### Calculated effective electron mass, in-plane Young's modulus and effective hole mass of single layers

The table below lists the effective electron mass, in-plane Young's modulus and effective hole mass of 7 single layers, calculated with PBE in GPAW 26.7.0.

```
crystal    electron mass (mₑ)  in-plane Young's modulus (N/m)  hole mass (mₑ)
AuBr                      1.7                               8           0.546
MoSe2                     0.5                             103           0.644
WSe2                      0.3                             116           0.438
PbI2                      0.3                              13           1.312
ScSbTe2Se                 0.1                              56           0.409
Sb2Se3                    0.1                              66           0.581
Sb2Te3                    0.1                              56           0.753
```

No crystal in the table exceeds the in-plane Young's modulus of WSe2, which is 116 N/m, and none falls below that of AuBr, which is 8 N/m. For the crystals listed, the effective hole mass gives no reliable indication of the in-plane Young's modulus. The mean in-plane Young's modulus is 85 N/m for the 4 crystals that contain selenium and 26 N/m for all other crystals in the table.